Computed values for crystals that contain germanium: density of states near the Fermi level, density and volume per atom

What follows is a table of 11 crystals that contain germanium. The density of states near the Fermi level, density and volume per atom given for each were calculated in SIESTA with WC.

| crystal | structure | DOS within 0.2 eV of the Fermi level (states/eV per atom) | density (g/cm³) | volume per atom (Å³) |
|---|---|---|---|---|
| Ni2Ge | P6_3/mmc | 0.61 | 9.1 | 11.55 |
| AuPd2Ge | Heusler | 0.58 | 12.8 | 15.64 |
| YRu2Ge2 | I4/mmm | 0.58 | 8.2 | 17.58 |
| Pd5RuGe3 | Amm2 | 0.54 | 10.5 | 14.96 |
| GeSnC | P3m1 | 0.37 | 6.1 | 18.53 |
| CoNiGe4 | R-3m | 0.37 | 7.5 | 15.08 |
| GePbC | P3m1 | 0.32 | 8.2 | 19.69 |
| Pd4SiGe3 | I4mm | 0.26 | 9.1 | 15.28 |
| Si2GeSn | P3m1 | 0.11 | 4.2 | 24.37 |
| GeSn | Pmna | 0.10 | 5.5 | 29.10 |
| GeSn | P-6m2 | 0.04 | 5.4 | 29.20 |

A higher density mostly goes together with a smaller volume per atom in this table, although some crystals depart from this. One departure from the rule is found in AuPd2Ge, whose density of 12.8 g/cm³ is higher than the 9.1 g/cm³ of Ni2Ge, while its volume per atom of 15.64 Å³ is larger than the 11.55 Å³ of Ni2Ge. The atoms of AuPd2Ge take up more room than those of Ni2Ge, yet AuPd2Ge is denser. The explanation is that its atoms are heavier on average, at 120.6 u against 63.3 u, and since density is mean atomic mass over volume per atom, the mass wins.